The table lists longitudinal speed of sound and heat capacity at 300 K for 20 crystals that contain titanium, calculated with PET-OMAD-S in UPET.

| crystal | structure | longitudinal speed of sound (km/s) | isobaric heat capacity at 300 K (J/(K·mol of atoms)) |
|---|---|---|---|
| MgTiO3 | R-3 | 8.53 | 18.7 |
| NaTiS2 | R-3m | 6.01 | 23.1 |
| TiO2 | I4_1/amd | 8.19 | 18.9 |
| Ti2VC3 | I4/mmm | 9.36 | 17.5 |
| Ti3NbH8 | Pm-3m | 5.71 | 9.4 |
| TiPtGe | half-Heusler | 4.80 | 23.4 |
| TiNbC2 | P4/mmm | 8.48 | 18.2 |
| Ti2VCN2 | I4/mmm | 9.52 | 17.9 |
| TiTaCN | P4/mmm | 6.99 | 18.6 |
| TiNbMo2 | Cmmm | 5.34 | 23.6 |
| MgTiSe3 | R-3 | 4.50 | 24.1 |
| HfTi2N3 | I4/mmm | 7.24 | 19.2 |
| TiAl2 | Cmcm | 7.18 | 22.6 |
| ZrTi2Os3 | P-3m1 | 5.14 | 23.4 |
| TiMo2B6 | R-3m | 8.56 | 16.6 |
| Sc7Ti | P-6m2 | 5.30 | 23.9 |
| LuTiRu2 | Heusler | 4.72 | 24.1 |
| ZrTi2B6 | R-3m | 10.12 | 15.5 |
| TiNiSi | half-Heusler | 7.29 | 21.8 |
| TiO2 | C2/m | 8.45 | 18.8 |

There is a tendency for the heat capacity at 300 K to be lower in crystals whose longitudinal speed of sound is higher. An exception appears with MgTiO3 (longitudinal speed of sound 8.53 km/s, heat capacity at 300 K 18.7 J/(K·mol of atoms)) and Ti3NbH8 (longitudinal speed of sound 5.71 km/s, heat capacity at 300 K 9.4 J/(K·mol of atoms)): the crystal with the higher longitudinal speed of sound, MgTiO3, has the higher heat capacity at 300 K.